### Volume per atom and band gap across a set of crystals of space group C2/m that contain antimony

Using VASP at the r2SCAN+rVV10 level, we computed the volume per atom and band gap of 7 crystals of space group C2/m that contain antimony. The table collects these results. Mind that the mean atomic mass was not calculated in the same sense as the other columns: it is fixed by the chemical formula.

```
crystal     mean atomic mass (u)  volume per atom (Å³)  band gap (eV)
CoSbS3                        55                19.927            0.0
MnSb2S4                       61                23.452            1.0
Na4PtRuSb4                    88                24.845            0.0
Sb4Te3S3                      97                29.333            0.0
GeBiSbTe4                    131                31.860            0.5
GeSnSb4Te8                   121                31.890            0.3
SnSb2Te4                     125                32.765            0.4
```

Of the crystals in the table, SnSb2Te4 has the largest volume per atom, 32.765 Å³, and CoSbS3 has the smallest, 19.927 Å³. Crystals with a higher mean atomic mass mostly have a larger volume per atom as well, although this is a tendency rather than a strict rule. Compare GeBiSbTe4 with GeSnSb4Te8. Although GeBiSbTe4 has the higher mean atomic mass of the two (131 u against 121 u), its volume per atom of 31.860 Å³ is smaller than the 31.890 Å³ of GeSnSb4Te8. If we take only the 4 crystals that contain tellurium, we find a mean volume per atom of 31.462 Å³, compared with 22.741 Å³ for all others.